This page collects the mean nearest-neighbour distance, density of states near the Fermi level, layer spacing and interlayer binding energy of 6 sheets that contain titanium, as calculated with PBE+D3(BJ) in GPAW.

```
crystal                           form  mean nearest-neighbour distance (Å)  DOS within 0.2 eV of the Fermi level (states/eV per atom)  layer spacing (Å)  binding energy of the two layers (J/m²)
TiS2             turned 180°, S over S                                2.413                                                      0.137             6.1268                                   0.3402
TiSeS              parallel, Se over S                                2.453                                                      0.245             6.3459                                   0.3472
TiSe2    parallel, Se over a deeper Se                                2.544                                                      0.282             5.9411                                   0.5403
TiTeSe            parallel, Se over Se                                2.609                                                      0.426             6.2598                                   0.5530
TiTe2    parallel, Te over a deeper Te                                2.749                                                      0.469             6.4556                                   0.6025
ZrTiBr2           parallel, Br over Ti                                2.686                                                      0.599             9.3336                                   0.3682
```

A larger layer spacing tends to go with a higher density of states near the Fermi level, although not in every case. Comparing TiS2 and TiSe2 shows an exception. The layer spacing is larger for TiS2 (6.1268 Å) than for TiSe2 (5.9411 Å). The density of states near the Fermi level, however, is lower for TiS2 (0.137 states/eV per atom) than for TiSe2 (0.282 states/eV per atom). TiSeS and TiTe2 have almost the same layer spacing (6.3459 Å and 6.4556 Å), but their density of states near the Fermi level differs clearly: 0.245 states/eV per atom against 0.469 states/eV per atom.